Computed change in volume per atom and distance to the site's neighbours for silicon-doped crystals

For 9 silicon-doped crystals, the table gives the change in volume per atom and distance to the site's neighbours, all calculated in the unnamed code at the r2SCAN level.

| crystal | crystal structure | defect | change in volume (%) | mean distance to neighbours (Å) |
|---|---|---|---|---|
| VAl3 | I4/mmm | Si-doped, cell of 36 atoms | -0.6 | 2.71 |
| MgGeP2 | I-42d | Si-doped, cell of 40 atoms | -0.6 | 2.26 |
| CdSnAs2 | P-4m2 | Si-doped, cell of 32 atoms | -0.3 | 2.57 |
| AlGa5As3P3 | Pm | Si-doped, cell of 24 atoms | -0.1 | 2.40 |
| AlAs | rock salt | Si-doped, cell of 54 atoms | 0.0 | 2.63 |
| HgS | zinc blende | Si-doped, cell of 54 atoms | 0.2 | 2.17 |
| AlGa3P4 | P-4m2 | Si-doped, cell of 32 atoms | 0.5 | 2.39 |
| Bi2O3 | P31c | Si-doped, cell of 40 atoms | 3.2 | 1.58 |
| Cs2Tl2Cl3F3 | R3m | Si-doped, cell of 30 atoms | 3.4 | 2.11 |

On the whole, a larger change in volume per atom goes along with a smaller distance to the site's neighbours in this table. Si-doped AlAs and Si-doped MgGeP2 go against the trend. With 0.0 % against -0.6 %, Si-doped AlAs has the larger change in volume per atom, yet its distance to the site's neighbours of 2.63 Å is larger than the 2.26 Å of Si-doped MgGeP2.